I calculated the elastic constant C11 and mean nearest-neighbour distance of 18 crystals of space group I4/mmm with EAM in LAMMPS. The results are in the table.

```
crystal  C11 (GPa)  mean nearest-neighbour distance (Å)
Ta4Ag       228.01                                2.847
Ti3Co4      154.53                                2.532
ZrAl3        69.61                                2.919
Fe2CoPt     192.44                                2.562
Au5Pd3      236.12                                2.834
FeCo4       266.72                                2.509
AlAg8       151.29                                2.882
Ni2Au       144.32                                2.524
WMo8        464.15                                2.728
Cu3Au5      281.92                                2.745
Fe2CoNi     153.58                                2.514
TaNi3       305.17                                2.545
TaPd8       227.41                                2.758
CoPd8       291.21                                2.698
Fe4Ni       238.95                                2.445
Pd3Pt5      375.95                                2.753
Fe2CoPd     182.99                                2.604
TiAu8       202.19                                2.891
```

I see no clear link between the elastic constant C11 and the mean nearest-neighbour distance here. The elastic constant C11 is highest for WMo8 (464.15 GPa) and lowest for ZrAl3 (69.61 GPa). With one element replaced by the next down its group, the elastic constant C11 rises throughout: Fe2CoNi 153.58 GPa, Fe2CoPd 182.99 GPa, Fe2CoPt 192.44 GPa.